Below are 10 crystals that contain hafnium. For each, the table gives density and mean nearest-neighbour distance, calculated with PBE in Quantum ESPRESSO 7.5. With PBE, volumes tend to be slightly too large. The densities are then slightly too low. These results say nothing about whether the crystals can all be made. Some are known only on paper.

\begin{tabular}{lrrr}
\hline
crystal & structure & density (g/cm³) & mean nearest-neighbour distance (Å) \\
\hline
RbHfCuN2 & P-4m2 & 6.23 & 2.31 \\
ZrHfSe4 & P-4m2 & 6.71 & 2.69 \\
HfTi2B6 & R-3m & 6.89 & 1.98 \\
HfAlN2F & P-6m2 & 7.11 & 1.94 \\
Li2HfWO6 & R3 & 7.17 & 1.97 \\
HfTiSi2Ge2 & F222 & 7.33 & 2.65 \\
Zr2HfTi2N5 & C2/m & 7.86 & 2.19 \\
Hf2Co3Si3Ge & Amm2 & 9.04 & 2.43 \\
Hf2CoPt2Si4 & Imm2 & 9.89 & 2.45 \\
HfNbC2 & Fd-3m & 10.34 & 2.27 \\
\hline
\end{tabular}

The largest mean nearest-neighbour distance belongs to ZrHfSe4 (2.69 Å). The smallest mean nearest-neighbour distance belongs to HfAlN2F (1.94 Å). Mean nearest-neighbour distance and density do not follow each other in any clear way in this set.